Take 17 crystals of space group P-3m1. Their density, mean nearest-neighbour distance and minimum direct gap were worked out with LAK in VASP, and that is what the table shows. The mean atomic mass column is different from the others, since it comes straight from the formula rather than from any calculation.

```
crystal    mean atomic mass (u)  density (g/cm³)  mean nearest-neighbour distance (Å)  minimum direct gap (eV)
AlAuSe2                      95             7.43                               2.6924                      0.9
Ba3SeO2                      87             5.46                               2.9300                      2.3
Cs2NaCl3                     66             3.20                               3.1832                      5.2
Sr3SeO2                      62             4.77                               2.7416                      2.6
Y2SeO2                       58             5.38                               2.4368                      3.1
In2O3                        56             7.21                               2.1804                      1.3
CaMg2As2                     48             3.36                               2.7407                      2.7
Li2PtC2                      47             5.54                               1.8327                      0.4
Y2O3                         45             5.39                               2.2878                      5.2
Sc2InN3                      41             5.63                               2.2817                      2.7
Ca3SeO2                      39             3.62                               2.5583                      2.4
K3NaTe2O8                    37             3.64                               2.0346                      3.3
Si5Ge                        36             2.82                               2.3775                      1.6
SnSiO4                       35             2.67                               1.7305                      2.3
Sc2O3                        28             4.03                               2.1236                      4.5
Sc2AlN3                      26             4.16                               2.1763                      2.5
MgAl2C2                      20             3.00                               2.0995                      3.7
```

There is a tendency here: where the mean nearest-neighbour distance is larger, the mean atomic mass is usually higher too. Compare Ca3SeO2 with In2O3. The mean nearest-neighbour distance is larger for Ca3SeO2 (2.5583 Å against 2.1804 Å), but the mean atomic mass of Ca3SeO2 is lower (39 u against 56 u).